## Work function, mean nearest-neighbour distance and surface energy of films with (010) faces

Here we look at 14 films with (010) faces. For each of them the table gives the work function, mean nearest-neighbour distance and surface energy, calculated with PBEsol in the unnamed code.

<table>
<tr><th>crystal</th><th>crystal structure</th><th>film</th><th>work function (eV)</th><th>mean nearest-neighbour distance (Å)</th><th>surface energy (J/m²)</th></tr>
<tr><td>Nb2As3P(010)</td><td>Cm</td><td>8.3 Å</td><td>4.50</td><td>2.522</td><td>1.842</td></tr>
<tr><td>HfMoAs4(010)</td><td>Cm</td><td>6.7 Å</td><td>4.52</td><td>2.535</td><td>1.644</td></tr>
<tr><td>TiSi(010)</td><td>Cmmm</td><td>4.1 Å</td><td>3.74</td><td>2.605</td><td>1.278</td></tr>
<tr><td>AlInBi2(010)</td><td>Amm2</td><td>12.1 Å</td><td>4.21</td><td>2.929</td><td>0.384</td></tr>
<tr><td>Pd3P(010)</td><td>Pnma</td><td>7.4 Å</td><td>4.81</td><td>2.283</td><td>1.492</td></tr>
<tr><td>ZrPtSi2(010)</td><td>Pmn2_1</td><td>11.5 Å</td><td>3.66</td><td>2.505</td><td>2.047</td></tr>
<tr><td>NiAsP(010)</td><td>Pca2_1</td><td>16.7 Å</td><td>4.74</td><td>2.246</td><td>0.981</td></tr>
<tr><td>Cu2SnTe3(010)</td><td>Imm2</td><td>6.4 Å</td><td>4.68</td><td>2.539</td><td>0.360</td></tr>
<tr><td>HfTiN(010)</td><td>Cmmm</td><td>15.0 Å</td><td>3.61</td><td>2.115</td><td>2.851</td></tr>
<tr><td>InBi(010)</td><td>Immm</td><td>9.3 Å</td><td>4.39</td><td>3.093</td><td>0.455</td></tr>
<tr><td>Rh2Sn(010)</td><td>Pnma</td><td>4.2 Å</td><td>4.73</td><td>2.636</td><td>1.734</td></tr>
<tr><td>Al5Cu4Ag(010)</td><td>Cm</td><td>8.2 Å</td><td>4.70</td><td>2.483</td><td>1.357</td></tr>
<tr><td>PdSeS(010)</td><td>Pca2_1</td><td>17.1 Å</td><td>4.40</td><td>2.269</td><td>0.579</td></tr>
<tr><td>Si4C(010)</td><td>C2/m</td><td>3.5 Å</td><td>4.60</td><td>1.922</td><td>0.882</td></tr>
</table>

If we compare the work function with the surface energy, no clear pattern appears in this set of crystals.